We report the effective electron mass and band gap of 6 crystals that contain silicon. Each value was calculated with PBEsol, as implemented in VASP. Structural relaxation had been carried out with LDA before the present calculations.

| crystal | electron mass (mₑ) | band gap (eV) |
|---|---|---|
| SiGe3Se4S4 (P1) | 0.526 | 1.4 |
| SiGeSe2S2 (P1) | 0.512 | 1.4 |
| SiSn3C4 (P-43m) | 0.458 | 1.7 |
| Si3GeSe4S4 (P1) | 0.652 | 1.7 |
| ZrHfIn4Si2O14 (Cm) | 0.423 | 2.9 |
| Sc4ZrHfSi2O14 (Cm) | 2.181 | 4.7 |

In this table, the band gap and the effective electron mass vary largely independently of each other. Values of the effective electron mass lie between 0.423 mₑ, for ZrHfIn4Si2O14, and 2.181 mₑ, for Sc4ZrHfSi2O14.

Calculations of this kind do not show whether all of these crystals can be made, and some exist only on paper.